We calculate the density of states near the Fermi level, distance to the site's neighbours and change in volume per atom of 14 point defects in crystals that contain carbon with PBE, using CP2K, and collect the values in the table below.

\begin{tabular}{lrrrrr}
\hline
crystal & crystal structure & defect & DOS within 0.4 eV of the Fermi level (states/eV per atom) & mean distance to neighbours (Å) & change in volume (\%) \\
\hline
YHfC4 & Pmmm & 16.7\% Ca & 0.211 & 2.83 & 0.55 \\
Si8Ge7C & Amm2 & 14.3\% Sb & 0.153 & 2.59 & 3.00 \\
Si3C & P-4m2 & 8.33\% Sb & 0.144 & 2.48 & 4.15 \\
Si9GeC2 & P3m1 & 2.78\% As & 0.106 & 2.40 & 0.25 \\
Hf2CN & R-3m & 25\% Zr, −0.5\% biaxial strain in the (0001) plane & 0.242 & 2.34 & 0.86 \\
Hf2TiC3 & P2/m & 25\% Sc & 0.222 & 2.34 & 0.16 \\
Hf2SnC & P6\_3/mmc & 25\% Zr & 0.355 & 2.32 & 1.11 \\
HfMoCO & P3m1 & 25\% Nb & 0.454 & 2.30 & -1.04 \\
Hf5Al2C3 & R-3m & N-doped, cell of 30 atoms & 0.270 & 2.26 & -0.74 \\
Nb3W2C2N3 & P3m1 & 25\% B & 0.253 & 2.25 & 0.87 \\
Ti3CN2 & P-3m1 & 16.7\% Hf & 0.366 & 2.23 & 3.84 \\
TaSi2C3 & P3m1 & Sb-doped, cell of 24 atoms & 0.319 & 2.21 & 1.54 \\
TiCr3Al2C2 & P3m1 & 16.7\% Nb & 0.729 & 2.18 & 4.23 \\
Si4C & C2/m & 12.5\% P & 0.297 & 1.83 & 1.26 \\
\hline
\end{tabular}

Crystals with a larger distance to the site's neighbours tend to have a lower density of states near the Fermi level, though the relation is not strict. The tendency does not hold for HfMoCO with 25% Nb and Si4C with 12.5% P. With 2.30 Å against 1.83 Å, HfMoCO with 25% Nb has the larger distance to the site's neighbours, yet its density of states near the Fermi level is higher: 0.454 states/eV per atom against 0.297 states/eV per atom.